**Sheets that contain iodine: minimum direct gap, electron affinity and layer spacing**

This table lists the minimum direct gap, electron affinity and layer spacing of 7 sheets that contain iodine. All values were calculated with r2SCAN+rVV10 in VASP.

| crystal | form | minimum direct gap (eV) | electron affinity (eV) | layer spacing (Å) |
|---|---|---|---|---|
| ZrIN | 2 layers | 2.16 | 4.437 | 10.5630 |
| PbIF | 2 layers | 2.45 | 4.259 | 9.1083 |
| GeI2 | 2 layers | 2.52 | 3.664 | 6.9397 |
| TlI | 2 layers | 2.73 | 2.621 | 6.4375 |
| PbI2 | 2 layers | 2.88 | 3.715 | 7.1263 |
| CdI2 | 3 layers | 2.95 | 3.823 | 6.9459 |
| Mg3ICl5 | 2 layers | 5.62 | 1.893 | 6.3632 |

- Of the crystals listed, ZrIN has the largest layer spacing (10.5630 Å) and Mg3ICl5 the smallest (6.3632 Å).
- Across the table, a larger electron affinity tends to go with a larger layer spacing.
- CdI2 and PbI2 are an example where the tendency fails: the electron affinity of CdI2 is larger (3.823 eV against 3.715 eV), and still its layer spacing, 6.9459 Å, is smaller than the 7.1263 Å found for PbI2.